### Electron affinity and band gap of sheets that contain platinum

For 7 sheets that contain platinum, the electron affinity and band gap were calculated with HSE06@PBE in GPAW 26.7.0 and are given in the table. The crystal structures were relaxed beforehand with r2SCAN+D3(BJ).

| crystal | form | electron affinity (eV) | band gap (eV) |
|---|---|---|---|
| PtO2 | 4 layers | 5.113 | 2.9 |
| HfPt2S6 | single layer | 4.362 | 2.4 |
| Pt2SnSe4S2 | single layer | 4.110 | 2.3 |
| PtSn2S6 | single layer | 4.606 | 2.3 |
| PtSnS4 | single layer | 4.642 | 2.1 |
| PtSnSe2S2 | single layer | 4.534 | 2.0 |
| HfPtS4 | 2 layers | 5.024 | 1.6 |

- Knowing the band gap of a crystal in this table says little about its electron affinity.
- For the 4 crystals that contain tin, the mean electron affinity is 4.473 eV, against 4.833 eV for the others.
- The largest electron affinity in the table belongs to PtO2 (5.113 eV), the smallest to Pt2SnSe4S2 (4.110 eV).